# Computed change in volume per atom, distance to the site's neighbours and density of states near the Fermi level of point defects in crystals that contain tungsten

The table lists the change in volume per atom, distance to the site's neighbours and density of states near the Fermi level of 14 point defects in crystals that contain tungsten, calculated with r2SCAN in GPAW.

```
crystal      crystal structure                      defect  change in volume (%)  mean distance to neighbours (Å)  DOS within 0.4 eV of the Fermi level (states/eV per atom)
TiWN2                     P3m1                       25% O                -0.181                             2.15                                                        0.5
WMoC                      Pnc2                       25% F                 4.241                             2.31                                                        0.6
TaWMo2P4                  Pmm2                       25% B                -5.239                             2.36                                                        0.4
Ta2W3CN4                 P-6m2                       25% O                13.148                             2.41                                                        0.3
W3Mo2P3C2                 P3m1                      25% Ta                 0.964                             2.42                                                        0.3
NbWC2                    P-6m2  Se-doped, cell of 32 atoms                 4.414                             2.51                                                        0.3
W4Si5Ge3                  Amm2                       5% Al                 0.286                             2.67                                                        0.2
HfTiW4                   F-43m                      25% Nb                 1.972                             2.69                                                        0.6
Ta2W2Si5Ge3                 Pm                      20% Al                 1.499                             2.72                                                        0.3
WSiGe                     I4mm                    11.1% In                 2.338                             2.75                                                        0.2
W                          bcc                    12.5% La                 7.003                             2.81                                                        0.6
Ti5W3Si6Ge2               Pmm2                    16.7% As                 1.435                             2.85                                                        0.5
TaWMo                     I4mm                      20% Nb                 0.697                             2.97                                                        0.5
ZrW2               cubic Laves                      25% Sc                -0.303                             3.19                                                        0.6
```

The change in volume per atom peaks at 13.148 % for Ta2W3CN4 with 25% O and bottoms out at -5.239 % for TaWMo2P4 with 25% B. Sorting by the change in volume per atom leaves the distance to the site's neighbours without any clear pattern. Crystals that contain carbon (4 of them) reach a mean change in volume per atom of 5.692 %, against 0.951 % for the rest.